Table: density, volume per atom and density of states near the Fermi level of crystals of space group I4/mmm

We look at 9 crystals of space group I4/mmm. Their density, volume per atom and density of states near the Fermi level were calculated with PBEsol. The code was SIESTA.

| crystal | density (g/cm³) | volume per atom (Å³) | DOS within 0.2 eV of the Fermi level (states/eV per atom) |
|---|---|---|---|
| CuAu2 | 16.53 | 15.3 | 0.281 |
| KZn2Al2 | 3.48 | 21.3 | 0.469 |
| CaIn | 4.68 | 27.5 | 0.408 |
| In | 7.30 | 26.1 | 0.448 |
| HfCo2Si2 | 8.98 | 13.0 | 0.512 |
| SrCu2Ge2 | 6.54 | 18.3 | 0.311 |
| BaAg2As2 | 7.29 | 22.9 | 0.394 |
| ScCo2Si2 | 5.45 | 13.4 | 0.521 |
| Sc2Al2As3N | 4.58 | 17.3 | 0.159 |

Density of states near the Fermi level does not tell us much about volume per atom here. There is no clear pattern. ScCo2Si2 has the highest density of states near the Fermi level, at 0.521 states/eV per atom. Sc2Al2As3N has the lowest, at 0.159 states/eV per atom.